### Crystals that contain cadmium: longitudinal speed of sound, elastic constant C13 and Debye temperature

The table lists longitudinal speed of sound, elastic constant C13 and Debye temperature for 9 crystals that contain cadmium, all computed with PET-MAD-S 1.6 in UPET 0.3.1.

```
crystal	structure	longitudinal speed of sound (km/s)	C13 (GPa)	elastic Debye temperature (K)
CdTe	wurtzite	3.1	25.4	156.37
CdSiSb2	P3m1	3.5	26.2	176.93
Cd6Te5Se	P-3m1	3.5	35.8	210.20
CdSnTeSe	P4/mmm	3.6	21.3	216.83
MgZnCd4S6	P3m1	4.5	45.4	238.99
Mg4CdSe5	R3m	4.4	31.2	240.25
CdZnS2	R3m	4.6	45.4	261.53
CdSnP2	I-42d	4.5	50.9	264.60
SrCdF4	P4/nmm	4.9	60.8	304.01
```

A higher Debye temperature usually goes with a higher elastic constant C13. CdSnTeSe and CdSiSb2 go against this: CdSnTeSe has the higher Debye temperature (216.83 K vs 176.93 K), yet its elastic constant C13 is lower (21.3 GPa vs 26.2 GPa). The elastic constant C13 ranges from 21.3 GPa for CdSnTeSe to 60.8 GPa for SrCdF4.